For 10 crystals of three elements, the maximum atomic spin moments were calculated with PBEsol using GPAW and are given below. Mean atomic masses follow from the composition and are not outputs of the calculations.

```
crystal   structure  mean atomic mass (u)  max. spin moment of an atom (μB)
In2FeS4      spinel                 59.10                               3.1
Co4SiGe3      Im-3m                 60.21                               0.6
HfV3O8           Cm                 38.28                               1.1
BaTi3O6         R32                 37.69                               0.8
TiNb3Co8       P3m1                 66.50                               0.6
Fe7NiPt8       Cmmm                125.64                               2.9
VGeO4          Cmmm                 31.26                               0.9
Fe2NiS4      spinel                 42.66                               0.9
BaCoO2       P3_121                 57.07                               2.3
Mn6AlGa      P4/mmm                 53.29                               1.0
```

With similar mean atomic masses of 59.10 u and 60.21 u, In2FeS4 and Co4SiGe3 still differ markedly in maximum atomic spin moment: 3.1 μB against 0.6 μB. The mean atomic mass and the maximum atomic spin moment show no clear relation in this table. For the 3 crystals that contain iron, the maximum atomic spin moment averages 2.3 μB, compared with 1.0 μB for the rest.